For 18 crystals of space group C2/m, the table gives the volume per atom, bulk modulus and Debye temperature as SevenNet-0 calculations in SevenNet 0.13.0 yield them.

```
crystal       volume per atom (Å³)  bulk modulus (GPa)  elastic Debye temperature (K)
Ta3Nb2C5                    11.331              306.12                            502
TaNb3C2N2                   11.225              281.38                            491
Zr2Nb3N5                    11.580              275.71                            481
HfTi2TaO8                   11.608              202.70                            504
VMoSi4                      13.264              201.15                            515
HfWO5                       14.504              187.57                            412
Sc3In2N5                    12.089              182.47                            569
Al2Ga2SiO8                  10.216              171.06                            695
Mg2Zn2SiSnO8                11.171              148.72                            507
ZrTaSi4                     15.869              148.19                            356
TiCu                        14.670              115.98                            255
Ta2SO4                      21.293              114.27                            332
La2YCu3O6                   17.438              102.02                            284
In2Co3Bi2                   19.232               95.04                            214
Pd3Sb4                      22.036               83.99                            139
Ge2OF5                      12.137               64.15                            336
Ba2Cu3AgO4                  17.730               61.91                            246
Na3LiH8Cl4O4                13.707               19.92                            338
```

- On the whole, the Debye temperature grows with the bulk modulus: where the bulk modulus is higher, the Debye temperature is mostly higher too.
- Compare TaNb3C2N2 with Al2Ga2SiO8: the bulk modulus of TaNb3C2N2, 281.38 GPa, exceeds that of Al2Ga2SiO8, 171.06 GPa, yet the Debye temperature of TaNb3C2N2, 491 K, is lower than the 695 K of Al2Ga2SiO8.
- Averaged over the 3 crystals that contain niobium, the bulk modulus comes to 287.74 GPa, compared with 126.61 GPa for the rest.
- Of all entries, Ta3Nb2C5 shows the highest bulk modulus (306.12 GPa), while Na3LiH8Cl4O4 shows the lowest (19.92 GPa).